## Table of volume per atom, minimum direct gap and density for crystals of two elements

This table holds calculated values of the volume per atom, minimum direct gap and density for 9 crystals of two elements. The calculations were done in the unnamed code at the PBE+D3(BJ) level.

| crystal | structure | volume per atom (Å³) | minimum direct gap (eV) | density (g/cm³) |
|---|---|---|---|---|
| PbO | Pbcm | 19.5 | 2.19 | 9.5 |
| HfSe2 | Pca2_1 | 22.3 | 1.11 | 8.3 |
| Sc2O3 | Fdd2 | 11.1 | 2.95 | 4.1 |
| GaSe | R3m | 24.4 | 0.80 | 5.1 |
| AuBr | P4_2/ncm | 27.3 | 1.52 | 8.4 |
| AuBr | I4_1/amd | 28.0 | 1.73 | 8.2 |
| Nb2O5 | P2_1/m | 12.9 | 2.90 | 4.9 |
| HfO2 | P4_2/nmc | 11.2 | 4.74 | 10.4 |
| SnS2 | Fd-3m | 23.1 | 1.20 | 4.4 |

AuBr (I4_1/amd) has the largest volume per atom of the table, 28.0 Å³. At the other end is Sc2O3, with 11.1 Å³. Crystals with a larger volume per atom mostly have a smaller minimum direct gap, although this is a tendency rather than a strict rule.

Compare AuBr (I4_1/amd) with HfSe2. Although the volume per atom of AuBr (I4_1/amd) (28.0 Å³) is larger than that of HfSe2 (22.3 Å³), the minimum direct gap of AuBr (I4_1/amd) (1.73 eV) is larger than that of HfSe2 (1.11 eV). The mean volume per atom is 13.7 Å³ among the 4 crystals that contain oxygen and 25.0 Å³ among the rest.